Density and mean nearest-neighbour distance of crystals that contain antimony

This table gives calculated density and mean nearest-neighbour distance for 13 crystals that contain antimony. The calculations used r2SCAN+rVV10 and were run in VASP. The mean atomic mass is not a calculated result. It follows from the formula.

\begin{tabular}{lrrrr}
\hline
crystal & structure & density (g/cm³) & mean atomic mass (u) & mean nearest-neighbour distance (Å) \\
\hline
LiZnSb & P6\_3mc & 5.371 & 65 & 2.726 \\
BiSb3Te2Se4 & Cm & 6.438 & 115 & 2.898 \\
Ge3Sb2Te4Se2 & R3m & 6.113 & 103 & 2.837 \\
SbAs & R3m & 6.313 & 98 & 2.730 \\
ScGe2SbTe5 & P3m1 & 6.034 & 106 & 2.923 \\
NiSb2O6 & P-31m & 6.530 & 44 & 2.006 \\
GaSb2P3 & P-6m2 & 4.557 & 68 & 2.588 \\
Al3SbAs2 & I-4m2 & 3.933 & 59 & 2.504 \\
GeSb4Se4 & P-3m1 & 5.949 & 97 & 2.825 \\
ScSbTe2S & R3m & 5.455 & 91 & 2.830 \\
GaIn3Sb4 & P-43m & 5.643 & 113 & 2.732 \\
CrSb2F12 & P-1 & 4.465 & 35 & 1.910 \\
Bi3SbTe4Se2 & Pm & 7.208 & 142 & 3.014 \\
\hline
\end{tabular}

Ordering the crystals by rising mean nearest-neighbour distance puts them roughly in order of rising mean atomic mass too. Ge3Sb2Te4Se2 and GaIn3Sb4 are an exception. Ge3Sb2Te4Se2 has a larger mean nearest-neighbour distance than GaIn3Sb4 (2.837 Å and 2.732 Å), but a lower mean atomic mass (103 u and 113 u). Here is a further case. SbAs has a mean nearest-neighbour distance of 2.730 Å and a mean atomic mass of 98 u. ScSbTe2S has a larger mean nearest-neighbour distance of 2.830 Å, yet its mean atomic mass is lower, at 91 u. The mean nearest-neighbour distance of LiZnSb (2.726 Å) is close to that of GaIn3Sb4 (2.732 Å). Their mean atomic mass, however, differs clearly, at 65 u against 113 u.

A calculation like this says nothing about whether each crystal can be made. A few of them are known only on paper.